The table below lists the mean nearest-neighbour distance and surface energy of 9 films that contain zinc, calculated with PET-OMAD-S in UPET.

| crystal | crystal structure | film | mean nearest-neighbour distance (Å) | surface energy (J/m²) |
|---|---|---|---|---|
| MgZn2O3(100) | C2 | 4.8 Å | 1.8945 | 1.3 |
| LiZn(001) | Fd-3m | 8.9 Å | 2.5768 | 0.9 |
| SrZnCdAs2(11-20) | P3m1 | 6.5 Å | 2.6269 | 0.6 |
| ZnS(10-10) | wurtzite | 13.1 Å | 2.2780 | 0.5 |
| MgZn2CdS4(11-20) | P3m1 | 9.8 Å | 2.3290 | 0.4 |
| ZnSe(110) | zinc blende | 6.0 Å | 2.3926 | 0.4 |
| Mg2Zn3SnSe3S3(10-10) | P31m | 6.0 Å | 2.3815 | 0.4 |
| Zn3TeSeS(100) | Imm2 | 4.0 Å | 2.3356 | 0.3 |
| ZnHgTeSe(11-20) | R3m | 6.4 Å | 2.5300 | 0.2 |

The surface energy ranges from 0.2 J/m² for ZnHgTeSe(11-20) to 1.3 J/m² for MgZn2O3(100). In this table, the mean nearest-neighbour distance and the surface energy are not related in any clear way.